**Table of maximum lasting d-shell moment and maximum instantaneous d-shell moment for crystals that contain silicon**

The following data cover 12 crystals that contain silicon. Their maximum lasting d-shell moment and maximum instantaneous d-shell moment were calculated with PBEsol+DMFT, using w2dynamics 1.1.5 on the bands of Quantum ESPRESSO 7.5. The geometries were taken from an earlier relaxation with r2SCAN. The calculations assume a paramagnet at 600 K. Mean atomic masses are taken from the formulae and do not come from the calculations.

```
crystal	structure	mean atomic mass (u)	max. lasting moment of a d shell (μB)	max. instantaneous moment of a d shell (μB)
NiSiGe	P4/nmm	53.1	0.025	0.98
Co2Si3Ge	Pn-3m	45.8	0.010	1.28
RuSi2	P4/mmm	52.4	0.050	1.39
NiPd2RuSi4	Pm	60.6	0.057	1.42
HfTiSi3Ge	C2	63.9	0.043	1.62
ZrTiSi2Ge2	F222	56.8	0.082	1.62
TiTaSi2	Pmc2_1	71.2	0.097	1.63
Ti2TaSi6	C222	49.5	0.085	1.63
TiNbSi2Ge2	F222	57.0	0.083	1.72
WMoSiC	Pmm2	80.0	0.095	1.72
MoSi2C3	P3m1	31.4	0.163	1.75
V3MoSi2	Fmm2	50.8	0.305	1.92
```

There is a general tendency for a larger maximum lasting d-shell moment to be accompanied by a larger maximum instantaneous d-shell moment. TiTaSi2 is an exception: its maximum lasting d-shell moment is larger than that of TiNbSi2Ge2 (0.097 μB against 0.083 μB), yet its maximum instantaneous d-shell moment is smaller (1.63 μB against 1.72 μB).